**Surface energy and minimum direct gap for films that contain tantalum**

For 8 films that contain tantalum I ran r2SCAN calculations in GPAW. The table shows the resulting surface energy and minimum direct gap.

| crystal | crystal structure | film | surface energy (J/m²) | minimum direct gap (eV) |
|---|---|---|---|---|
| TaNbAsP(010) | Imm2 | 3.4 Å | 1.88 | 0.17 |
| TaAs(100) | I4_1md | 3.5 Å | 1.71 | 0.24 |
| TaAsO(010) | P2_1/c | 5.6 Å | 0.53 | 0.62 |
| TaVO5(001) | P2_1/m | 12.4 Å | 0.75 | 0.99 |
| TaNO(001) | C2/m | 19.2 Å | 1.26 | 2.24 |
| ScTaO4(100) | I-4m2 | 5.9 Å | 1.12 | 2.87 |
| TaAlO4(001) | P2/c | 7.3 Å | 1.78 | 3.44 |
| Ta2O5(010) | Cmmm | 6.5 Å | 0.85 | 3.46 |

I can't see any clear relation between the surface energy and the minimum direct gap in this table. Of all the entries, Ta2O5(010) comes out with the largest minimum direct gap (3.46 eV), while the smallest minimum direct gap belongs to TaNbAsP(010) (0.17 eV). The mean minimum direct gap is 0.34 eV among the 3 crystals that contain arsenic, against 2.60 eV among those that don't.